**Calculated ionisation energy, band gap and electron affinity for films that contain tin**

Here are 13 films that contain tin. The columns show ionisation energy, band gap and electron affinity. These are calculated values. The method is HSE06, and the program is VASP. A separate method was used for the structures. They were relaxed with PBEsol first.

```json
[
  {"crystal": "Cu2SnS3(010)", "crystal structure": "Cc", "film": "17.1 Å", "ionisation energy (eV)": 5.63, "band gap (eV)": 0.89, "electron affinity (eV)": 4.739},
  {"crystal": "Si2Ge3Sn(010)", "crystal structure": "Cm", "film": "4.0 Å, H-capped", "ionisation energy (eV)": 5.39, "band gap (eV)": 2.75, "electron affinity (eV)": 2.635},
  {"crystal": "SnO2(0001)", "crystal structure": "P3_121", "film": "10.4 Å", "ionisation energy (eV)": 8.52, "band gap (eV)": 3.31, "electron affinity (eV)": 5.209},
  {"crystal": "SnPb4Se5(100)", "crystal structure": "I4/mmm", "film": "4.3 Å", "ionisation energy (eV)": 4.98, "band gap (eV)": 1.90, "electron affinity (eV)": 3.083},
  {"crystal": "TiSnS4(110)", "crystal structure": "–", "film": "8 Å, S at the surface", "ionisation energy (eV)": 6.59, "band gap (eV)": 1.40, "electron affinity (eV)": 5.193},
  {"crystal": "Sn2TeSe(11-20)", "crystal structure": "R-3m", "film": "4.3 Å", "ionisation energy (eV)": 5.09, "band gap (eV)": 1.52, "electron affinity (eV)": 3.567},
  {"crystal": "Sn3N4(0001)", "crystal structure": "P6_3/m", "film": "8.6 Å", "ionisation energy (eV)": 6.45, "band gap (eV)": 1.05, "electron affinity (eV)": 5.399},
  {"crystal": "Si3SnC4(11-20)", "crystal structure": "P3m1", "film": "8.0 Å", "ionisation energy (eV)": 5.52, "band gap (eV)": 1.28, "electron affinity (eV)": 4.238},
  {"crystal": "GeSn4Te5(11-20)", "crystal structure": "R-3m", "film": "8.8 Å", "ionisation energy (eV)": 4.57, "band gap (eV)": 0.72, "electron affinity (eV)": 3.849},
  {"crystal": "Si5Sn(11-20)", "crystal structure": "P3m1", "film": "7.9 Å, H-capped", "ionisation energy (eV)": 5.10, "band gap (eV)": 1.82, "electron affinity (eV)": 3.284},
  {"crystal": "GeSnTeSe(010)", "crystal structure": "R3m", "film": "8.4 Å", "ionisation energy (eV)": 4.86, "band gap (eV)": 0.99, "electron affinity (eV)": 3.874},
  {"crystal": "SnS(010)", "crystal structure": "Pnma", "film": "8.1 Å", "ionisation energy (eV)": 5.50, "band gap (eV)": 1.69, "electron affinity (eV)": 3.812},
  {"crystal": "CdSnAs2(110)", "crystal structure": "I-42d", "film": "6.5 Å", "ionisation energy (eV)": 5.33, "band gap (eV)": 0.75, "electron affinity (eV)": 4.583}
]
```

SnO2(0001) has the highest ionisation energy in the table, at 8.52 eV. GeSn4Te5(11-20) has the lowest, at 4.57 eV. There is a trend here. Where the ionisation energy is higher, the electron affinity is mostly larger as well. Not every pair fits. Si2Ge3Sn(010) has the higher ionisation energy, 5.39 eV compared with 4.57 eV for GeSn4Te5(11-20). Its electron affinity, 2.635 eV, is smaller than the 3.849 eV of GeSn4Te5(11-20). A further exception follows. For Si5Sn(11-20), the ionisation energy is 5.10 eV. For GeSnTeSe(010), it is 4.86 eV. So Si5Sn(11-20) has the higher ionisation energy. But the electron affinity of Si5Sn(11-20) is smaller, at 3.284 eV against 3.874 eV for GeSnTeSe(010). 3 of the crystals contain tellurium. Their mean ionisation energy is 4.84 eV. For the others it is 5.90 eV.